The maximum atomic spin moment, volume per atom and formation energy shown here for 7 crystals that contain chromium are calculated values. VASP 6.6.1 was used, with PBE as the method. Mean atomic masses are taken from the formulas and are not results of the calculations.

```
crystal               max. spin moment of an atom (μB)  volume per atom (Å³)  formation energy (eV/atom)  mean atomic mass (u)
Hf3Cr2In3 (P6_3/mcm)                               2.9                 20.02                       0.084                 123.0
Ta3Cr2C (P4_132)                                   0.0                 14.19                      −0.088                 109.8
Cr3AuGe6 (C2/m)                                    2.7                 17.46                       0.157                  78.9
NbZn4Cr (P6_3/mmc)                                 2.9                 14.77                       0.012                  67.7
Cr8Fe15C6 (Fm-3m)                                  2.0                  9.85                      −0.008                  45.7
CaCrP (I4_1md)                                     3.2                 20.49                      −0.421                  41.0
Ti3CrN4 (P-6m2)                                    0.6                  9.45                      −1.149                  31.5
```

In general, the volume per atom is larger where the maximum atomic spin moment is larger. An exception is found for NbZn4Cr and Cr3AuGe6: the maximum atomic spin moment of NbZn4Cr is larger (2.9 μB against 2.7 μB), yet its volume per atom is smaller (14.77 Å³ against 17.46 Å³). The largest maximum atomic spin moment in the table is found for CaCrP (3.2 μB), the smallest for Ta3Cr2C (0.0 μB).